Using VASP 6.6.1 at the PBE level, we calculated the volume per atom and density of 11 crystals of space group P3m1 that contain carbon. The results are tabulated below. The mean atomic mass is derived from the formula alone and is included for reference.

| crystal | volume per atom (Å³) | mean atomic mass (u) | density (g/cm³) |
|---|---|---|---|
| Ta3W3C4 | 12.40 | 114.24 | 15.300 |
| Ta3Mo3C4 | 12.37 | 87.87 | 11.801 |
| Ta3Cr3C4 | 11.27 | 74.69 | 11.009 |
| TaNbC2 | 11.25 | 74.47 | 10.993 |
| TiTaNb2C2 | 13.84 | 73.11 | 8.768 |
| Cr4MoAs4C | 13.29 | 61.56 | 7.689 |
| HfSiSnC | 19.00 | 84.32 | 7.369 |
| VInC2 | 14.04 | 47.45 | 5.611 |
| Si4Ge2PbC3 | 15.45 | 50.08 | 5.383 |
| ZrSi3Ge2C2 | 15.08 | 43.10 | 4.746 |
| Si7C | 17.89 | 26.08 | 2.420 |

At 19.00 Å³, the volume per atom of HfSiSnC is the largest in the set. At the other end, TaNbC2 has a volume per atom of 11.25 Å³. The density and the volume per atom broadly move in opposite directions: crystals with a higher density mostly show a smaller volume per atom.

For Ta3W3C4 and TaNbC2 the pattern is reversed: Ta3W3C4 has the higher density (15.300 g/cm³ vs 10.993 g/cm³) but the larger volume per atom (12.40 Å³ vs 11.25 Å³). TaNbC2 packs its atoms more tightly, yet Ta3W3C4 is the denser crystal. This comes from the heavier atoms of Ta3W3C4, which average 114.24 u against 74.47 u. HfSiSnC and ZrSi3Ge2C2 provide a further counter-example. The density is higher for HfSiSnC than for ZrSi3Ge2C2, at 7.369 g/cm³ and 4.746 g/cm³ respectively, whereas the volume per atom of HfSiSnC (19.00 Å³) is larger than that of ZrSi3Ge2C2 (15.08 Å³). The larger volume per atom of HfSiSnC is outweighed by its heavier atoms: the mean atomic mass is 84.32 u for HfSiSnC and 43.10 u for ZrSi3Ge2C2. This is why HfSiSnC is denser than ZrSi3Ge2C2. Averaged over the 4 crystals that contain silicon, the volume per atom is 16.86 Å³. The remaining crystals average 12.64 Å³. In the series Ta3Cr3C4 11.27 Å³, Ta3Mo3C4 12.37 Å³, Ta3W3C4 12.40 Å³, where only one element changes down a group, the volume per atom rises at every step.